Work function and density of states near the Fermi level of selected films with (11-20) faces

For 18 films with (11-20) faces we give the work function and density of states near the Fermi level. All values were computed with r2SCAN using VASP 6.6.1. Before these calculations, the structures were relaxed with PBEsol.

```
crystal         crystal structure   film  work function (eV)  DOS within 0.2 eV of the Fermi level (states/eV per atom)
Ge3C(11-20)                  P3m1  3.6 Å               4.471                                                      0.141
LiVO2(11-20)                 R-3m  4.1 Å               3.023                                                      0.212
NaMoO2(11-20)                R-3m  8.5 Å               2.271                                                      0.327
WSiC2(11-20)                 P3m1  7.7 Å               4.607                                                      0.334
TaW2C3(11-20)               P-6m2  7.3 Å               4.543                                                      0.514
PdS(11-20)              NiAs type  9.0 Å               5.183                                                      0.532
TiMoN(11-20)                 P3m1  6.0 Å               3.472                                                      0.542
TaNbC2(11-20)               P-6m2  4.5 Å               3.942                                                      0.542
SrGaCu2(11-20)               R-3m  8.5 Å               3.619                                                      0.612
TiNbAlC(11-20)              P-3m1  6.1 Å               3.362                                                      0.619
TaNb3N4(11-20)              P-6m2  4.4 Å               4.106                                                      0.625
NiTeSe(11-20)                P3m1  5.6 Å               4.987                                                      0.633
NiS(11-20)                    R3m  4.7 Å               5.234                                                      0.653
Re(11-20)                     hcp  9.6 Å               4.423                                                      0.695
AlNiCu2(11-20)               R-3m  5.2 Å               4.274                                                      0.718
TiAl(11-20)               WC type  8.5 Å               3.393                                                      0.760
La2Ni2I(11-20)              P-6m2  8.1 Å               2.963                                                      1.090
PdIr(11-20)                  R-3m  8.2 Å               4.832                                                      1.349
```

Of all the entries, PdIr(11-20) has the highest density of states near the Fermi level, at 1.349 states/eV per atom. The lowest is that of Ge3C(11-20), at 0.141 states/eV per atom. Across this table, the density of states near the Fermi level gives no clear guide to the work function. PdS(11-20) (0.532 states/eV per atom) and TiMoN(11-20) (0.542 states/eV per atom) are close in density of states near the Fermi level. Their work functions, 5.183 eV and 3.472 eV, are not.